All density and elastic constant C44 values for the 14 crystals of space group P-4m2 below were calculated in UPET 0.3.1 at the PET-MAD-S 1.6 level.

```json
[
  {"crystal": "ScAlAs2", "density (g/cm³)": 3.6, "C44 (GPa)": 6},
  {"crystal": "Al4Sb3As", "density (g/cm³)": 4.1, "C44 (GPa)": 41},
  {"crystal": "YAlN2", "density (g/cm³)": 4.3, "C44 (GPa)": 56},
  {"crystal": "SiGe3", "density (g/cm³)": 4.6, "C44 (GPa)": 52},
  {"crystal": "Sr2CdSe2F2", "density (g/cm³)": 5.1, "C44 (GPa)": 31},
  {"crystal": "AlIn5As6", "density (g/cm³)": 5.3, "C44 (GPa)": 36},
  {"crystal": "Ca3Zr3In2N2", "density (g/cm³)": 5.3, "C44 (GPa)": 60},
  {"crystal": "In4Sb3As", "density (g/cm³)": 5.6, "C44 (GPa)": 30},
  {"crystal": "In3AgSb2Te2", "density (g/cm³)": 5.7, "C44 (GPa)": 18},
  {"crystal": "AlInBi2", "density (g/cm³)": 6.6, "C44 (GPa)": 28},
  {"crystal": "TiTlCuN2", "density (g/cm³)": 6.9, "C44 (GPa)": 12},
  {"crystal": "SnPb3", "density (g/cm³)": 7.7, "C44 (GPa)": 16},
  {"crystal": "Nb2CuAuSi4", "density (g/cm³)": 7.8, "C44 (GPa)": 84},
  {"crystal": "GePb3", "density (g/cm³)": 7.9, "C44 (GPa)": 18}
]
```

Across these entries, the density does not follow the elastic constant C44 in any recognizable way. Taken separately, the 4 crystals that contain arsenic average 4.6 g/cm³ in density, and the rest average 6.2 g/cm³. Among the entries, GePb3 has the highest density at 7.9 g/cm³, while ScAlAs2 has the lowest, at 3.6 g/cm³.